## Selected crystals of three elements: calculated minimum optical phonon frequency and elastic constant C44

This table contains calculated minimum optical phonon frequency and elastic constant C44 for 18 crystals of three elements. Method: MACE-MPA-0. Code: MACE.

| crystal | min. optical phonon at Γ (cm⁻¹) | C44 (GPa) |
|---|---|---|
| Ti5CN4 (I4/m) | 204 | 179.31 |
| MgCu4O5 (R3m) | 36 | 13.65 |
| Sc5Al2N7 (R-3m) | 91 | 136.54 |
| YAlN2 (R-3m) | 153 | 101.96 |
| CdGeAs2 (I-42d) | 38 | 25.18 |
| MgZn5S6 (R3) | 72 | 25.21 |
| CoNiPd (P3m1) | 99 | 82.42 |
| CaZrSb2 (R-3m) | 110 | 43.25 |
| MnCoSn2 (P6/mmm) | 68 | 61.70 |
| TaCrCo (P3m1) | 106 | 61.27 |
| Al4CuPt (P4/mmm) | 50 | 40.94 |
| CoIrMo2 (P3m1) | 42 | 0.50 |
| ZrSnTe (P4/nmm) | 78 | 49.83 |
| Al2CuRh3 (P4/mmm) | 110 | 117.60 |
| MgAl2Ga (I-4m2) | 124 | 17.66 |
| Mg4CdS5 (R3m) | 37 | 15.57 |
| Fe4Si3C (R3) | 157 | 72.48 |
| TiVN2 (P-3m1) | 159 | 134.58 |

Ti5CN4 has the highest minimum optical phonon frequency in the table, 204 cm⁻¹. The lowest is that of MgCu4O5, 36 cm⁻¹. Crystals with a higher elastic constant C44 tend to have a higher minimum optical phonon frequency. Counter to this, MnCoSn2 combines a higher elastic constant C44 than MgAl2Ga (61.70 GPa against 17.66 GPa) with a lower minimum optical phonon frequency (68 cm⁻¹ against 124 cm⁻¹). Sc5Al2N7 and Fe4Si3C also depart from the tendency. Sc5Al2N7 has the higher elastic constant C44 (136.54 GPa against 72.48 GPa), but its minimum optical phonon frequency, 91 cm⁻¹, is lower than that of Fe4Si3C, 157 cm⁻¹. Crystals that contain nitrogen (4 in the table) average 152 cm⁻¹ in minimum optical phonon frequency, against 80 cm⁻¹ for the others. Sc5Al2N7 and TiVN2 have almost the same elastic constant C44 (136.54 GPa and 134.58 GPa) but clearly different minimum optical phonon frequency (91 cm⁻¹ and 159 cm⁻¹).